This table covers 11 crystals of space group P4/mmm. Its columns hold the minimum optical phonon frequency, density and volume per atom, which we obtain from MACE-MPA-0 calculations in MACE. The column of mean atomic mass needs no calculation. We read it off the formula.

| crystal | mean atomic mass (u) | min. optical phonon at Γ (cm⁻¹) | density (g/cm³) | volume per atom (Å³) |
|---|---|---|---|---|
| TiNbRu2 | 86 | 108 | 9.324 | 15.268 |
| NaYBiI | 112 | 47 | 5.646 | 32.924 |
| LiInS | 51 | -64 | 3.765 | 22.615 |
| Sn2TeSe | 111 | -70 | 6.092 | 30.254 |
| InPb2SbO6 | 75 | -125 | 8.622 | 14.387 |
| Ta3NbO8 | 64 | -170 | 10.016 | 10.552 |
| Ba2LuTaO6 | 73 | -189 | 7.938 | 15.199 |
| Ca2NbPbO6 | 48 | -210 | 5.339 | 14.812 |
| BaSnPb2O6 | 77 | -222 | 7.959 | 15.991 |
| ZnIn2GeO6 | 46 | -290 | 6.783 | 11.351 |
| CsKNb2O6 | 45 | -295 | 5.394 | 13.970 |

The minimum optical phonon frequency is highest for TiNbRu2 and lowest for CsKNb2O6: 108 cm⁻¹ against -295 cm⁻¹. Where the minimum optical phonon frequency is higher, the mean atomic mass tends to be higher too.

Compare LiInS and BaSnPb2O6. The minimum optical phonon frequency of LiInS is higher, -64 cm⁻¹ against -222 cm⁻¹, but its mean atomic mass is lower: 51 u against 77 u. The 7 crystals that contain oxygen have a mean minimum optical phonon frequency of -214 cm⁻¹, while the others average 5 cm⁻¹. Read the negative entries in the table as imaginary frequencies. Wherever one appears, the structure is unstable as given.